The following table gives density, formation energy and volume per atom for 6 crystals of four elements. The values were obtained from PBEsol calculations performed with GPAW.

| crystal | density (g/cm³) | formation energy (eV/atom) | volume per atom (Å³) |
|---|---|---|---|
| Ba2NbSnO6 (Fm-3m) | 6.6 | −2.563 | 14.7 |
| TaNbCN (P321) | 10.8 | −0.779 | 11.6 |
| AlCuSeS (Cc) | 4.2 | −0.716 | 19.7 |
| Ni3Pd2RuSi3 (Amm2) | 8.7 | −0.616 | 12.2 |
| Ta4AlTe4Se4 (F-43m) | 8.2 | −0.607 | 24.5 |
| MgZnHg2Se4 (Pmm2) | 6.3 | −0.568 | 26.5 |

The table shows a tendency for volume per atom and formation energy to increase together: where the volume per atom is larger, the formation energy is mostly higher. The tendency does not hold for Ba2NbSnO6 and TaNbCN. Although Ba2NbSnO6 has a larger volume per atom (14.7 Å³, against 11.6 Å³ for TaNbCN), its formation energy of −2.563 eV/atom is lower than the −0.779 eV/atom of TaNbCN.

Of all entries, the formation energy is highest for MgZnHg2Se4, at −0.568 eV/atom, and lowest for Ba2NbSnO6, at −2.563 eV/atom. The 3 crystals that contain selenium have a mean formation energy of −0.630 eV/atom, compared with −1.319 eV/atom for the rest.